# Elastic constant C13, c-axis phonon-limited resistivity at 300 K and formation energy of crystals of space group P6_3/mmc from calculation

The table lists the elastic constant C13, c-axis phonon-limited resistivity at 300 K and formation energy of 11 crystals of space group P6_3/mmc, calculated with PBEsol in the unnamed plane-wave code.

| crystal | C13 (GPa) | c-axis phonon-limited resistivity at 300 K (μΩ cm) | formation energy (eV/atom) |
|---|---|---|---|
| Ti2AlB | 59.21 | 93.70 | −0.36 |
| Ti3GaN2 | 129.41 | 67.62 | −1.53 |
| Nb2AlC | 125.36 | 56.46 | −0.59 |
| Zr2AlN | 95.89 | 26.36 | −1.21 |
| Nb2SnC | 136.45 | 25.60 | −0.54 |
| ZrAlNi2 | 111.52 | 24.77 | −0.65 |
| Ti2AlN | 94.74 | 22.43 | −1.29 |
| ZrInNi2 | 104.66 | 20.17 | −0.43 |
| Ta2Al3Pt | 121.56 | 10.36 | −0.62 |
| Ta2Al3Ni | 103.97 | 8.74 | −0.47 |
| Ag3Pt | 103.12 | 2.25 | 0.03 |

The elastic constant C13 spans from 59.21 GPa for Ti2AlB to 136.45 GPa for Nb2SnC. No systematic trend connects the formation energy with the elastic constant C13 in the table. Crystals that contain titanium, 3 in number, have a mean elastic constant C13 of 94.45 GPa, whereas the others have one of 112.82 GPa.